# Table of change in volume per atom, distance to the site's neighbours and maximum gap near the Fermi level: point defects in crystals that contain lead

This page collects calculated values of change in volume per atom, distance to the site's neighbours and maximum gap near the Fermi level for 19 point defects in crystals that contain lead. All calculations were carried out in VASP 6.6.1 with PBEsol.

```
crystal     crystal structure                                             defect  change in volume (%)  mean distance to neighbours (Å)  max. gap near the Fermi level (eV)
Ba2PbO4                I4/mmm                                           12.5% Cl                  16.0                            2.687                                0.69
MgPbSe2                  R-3m                         Sb-doped, cell of 28 atoms                   1.7                            2.850                                0.43
PbTiO3                   Cmm2  16.7% In, −0.5% biaxial strain in the (110) plane                   1.4                            2.101                                1.99
BaZr2PbO6                Pmm2                                            16.7% F                   1.2                            2.154                                2.21
PbSO3                  P2_1/m                         Tl-doped, cell of 30 atoms                   0.9                            2.816                                3.12
NbAlPb2O6              P4/mmm                                            8.33% F                   0.6                            2.095                                1.43
Ba2ZrPbO6               Fm-3m                         Rb-doped, cell of 40 atoms                   0.3                            3.074                                2.30
Ti3PbO7                P2_1/m                         Sn-doped, cell of 44 atoms                  −0.4                            2.395                                1.44
CdPbSe2                P6_3mc                         Bi-doped, cell of 32 atoms                  −0.4                            2.776                                0.74
Li2GePbS4               I-42m                         Si-doped, cell of 32 atoms                  −0.6                            2.137                                2.17
Mg3Pb3SeS5               P3m1                         In-doped, cell of 48 atoms                  −0.6                            2.884                                0.53
Sc2SnPbO6                  R3                         Ti-doped, cell of 30 atoms                  −0.8                            2.001                                0.87
PbTe                rock salt                         Se-doped, cell of 32 atoms                  −0.9                            3.128                                0.43
Pb3O4                P4_2/mbc                         Sn-doped, cell of 28 atoms                  −1.5                            2.099                                1.21
CaPbF4                 P2_1/m                                            6.25% O                  −1.5                            2.334                                3.89
Pb2SO5                   C2/m                                             25% In                  −1.8                            2.445                                0.97
WPb2O5                   C2/m                                           12.5% Sb                  −2.0                            2.316                                2.71
PbF2                     Pnma                         Ga-doped, cell of 24 atoms                  −2.5                            2.373                                2.39
TlPbI3                   Cmcm                                           16.7% Se                  −6.4                            2.914                                1.90
```

With distances to the site's neighbours of 2.850 Å and 2.816 Å, Sb-doped MgPbSe2 and Tl-doped PbSO3 are nearly alike in this respect, but their maximum gaps near the Fermi level, 0.43 eV and 3.12 eV, are clearly apart. Within this table, knowing the distance to the site's neighbours of a crystal gives little indication of its maximum gap near the Fermi level. The 3 crystals that contain selenium have a mean maximum gap near the Fermi level of 0.57 eV, compared with 1.86 eV for the others.